### Mean nearest-neighbour distance and net spin moment per atom of crystals of space group F-43m

The table below lists the mean nearest-neighbour distance and net spin moment per atom of 10 crystals of space group F-43m, calculated with PBE in VASP. The mean atomic mass is not a calculated result. It follows directly from the formula.

```
crystal     mean atomic mass (u)  mean nearest-neighbour distance (Å)  net moment per atom (μB)
GdCdHgPt                  166.33                                 3.05                      1.79
GdZnHgPt                  154.57                                 2.99                      1.78
LaSmCrGa6                  84.40                                 2.68                      0.82
FeCoCuPb                   96.38                                 2.68                      1.00
LuYCo4                     83.27                                 2.65                      0.62
MnNiPdGe                   73.17                                 2.61                      1.01
TaNbCo4                    84.93                                 2.51                      0.15
Cr4InCuS8                  45.92                                 2.40                      0.86
SrEuHfSnO6                 63.28                                 2.23                      0.70
NaLiV4O8                   25.84                                 1.98                      0.42
```

In most cases a crystal with a larger mean nearest-neighbour distance than another also has a larger net spin moment per atom. One pair that goes against it is LuYCo4 (mean nearest-neighbour distance 2.65 Å, net spin moment per atom 0.62 μB) and Cr4InCuS8 (mean nearest-neighbour distance 2.40 Å, net spin moment per atom 0.86 μB). LuYCo4 has the larger mean nearest-neighbour distance, yet its net spin moment per atom is smaller.

LaSmCrGa6 and MnNiPdGe also break the trend. Of the two, LaSmCrGa6 has the larger mean nearest-neighbour distance, 2.68 Å compared with 2.61 Å, yet its net spin moment per atom, 0.82 μB, is smaller than that of MnNiPdGe, 1.01 μB. The net spin moment per atom ranges from 0.15 μB for TaNbCo4 up to 1.79 μB for GdCdHgPt. Mean net spin moment per atom: 0.59 μB for the 3 crystals that contain cobalt, 1.05 μB for all others.